This table lists the density and mean nearest-neighbour distance of 20 crystals that contain oxygen. All values were calculated with PBEsol in VASP.

```
crystal	density (g/cm³)	mean nearest-neighbour distance (Å)
SrZnSn2O6 (R3)	6.3	2.090
MoPbO5 (Amm2)	6.0	1.927
Sr2HfSiO6 (Fm-3m)	6.9	2.016
NaLiMo2O6 (R32)	4.8	2.003
Ca2LaNbO6 (Fm-3m)	4.4	2.207
La2LuYO6 (Pm)	7.3	2.269
Ca2AsH3O6 (P-62m)	3.3	1.457
La3TiBi2O9 (Cmmm)	7.6	2.147
K3TaV2O9 (P4/mmm)	5.2	2.065
AgO (I4_1/a)	7.8	2.045
HfWO4 (I-4m2)	9.6	2.010
CaO2 (I4/mmm)	3.3	1.805
TiSi3O8 (R-3m)	1.9	1.630
Ca3Ta2O8 (R-3m)	5.4	1.948
AgBiO2 (P4mm)	9.7	2.273
In2CdSnO6 (P-6m2)	6.7	2.078
WGe2O5 (C2/m)	5.7	1.881
TiZn2SnO6 (R3)	6.0	1.961
HgO (rock salt)	12.6	2.424
LaPb2PO6 (Fm-3m)	8.6	2.011
```

The density spans a range from 1.9 g/cm³ for TiSi3O8 to 12.6 g/cm³ for HgO. Crystals with a larger mean nearest-neighbour distance tend to have a higher density as well.

The tendency does not always hold. For Ca2LaNbO6 the mean nearest-neighbour distance is 2.207 Å, for HfWO4 it is 2.010 Å. The density of Ca2LaNbO6 is 4.4 g/cm³, which is lower than the 9.6 g/cm³ of HfWO4. NaLiMo2O6 (2.003 Å) and HfWO4 (2.010 Å) are nearly level in the mean nearest-neighbour distance. In the density they are clearly apart, at 4.8 g/cm³ and 9.6 g/cm³.